The table lists elastic constant C11 and degree of spin polarisation near the Fermi level for 7 crystals that contain nickel. We compute all values with PBEsol in VASP.

| crystal | structure | C11 (GPa) | degree of spin polarisation (%) |
|---|---|---|---|
| CoNi2 | fluorite | 169.19 | 78 |
| Co2NiSn | P4/mmm | 273.04 | 77 |
| Ni7Cu | Fm-3m | 290.76 | 73 |
| Co2NiGe | Heusler | 212.70 | 57 |
| ZnNi3 | Cu3Au type | 244.78 | 40 |
| NiCu | R-3m | 345.22 | 25 |
| CoNiRu | P3m1 | 469.26 | 20 |

The elastic constant C11 spans from 169.19 GPa for CoNi2 to 469.26 GPa for CoNiRu. We see a general tendency for a higher elastic constant C11 to go with a lower degree of spin polarisation near the Fermi level.

Compare Co2NiSn with Co2NiGe: the elastic constant C11 of Co2NiSn is higher (273.04 GPa against 212.70 GPa), and still its degree of spin polarisation near the Fermi level is higher, at 77 % against 57 %. One more counterexample comes from Ni7Cu and ZnNi3. For elastic constant C11, we get 290.76 GPa for Ni7Cu and 244.78 GPa for ZnNi3. For degree of spin polarisation near the Fermi level, we get 73 % for Ni7Cu and 40 % for ZnNi3. So Ni7Cu has the higher elastic constant C11 but the higher degree of spin polarisation near the Fermi level.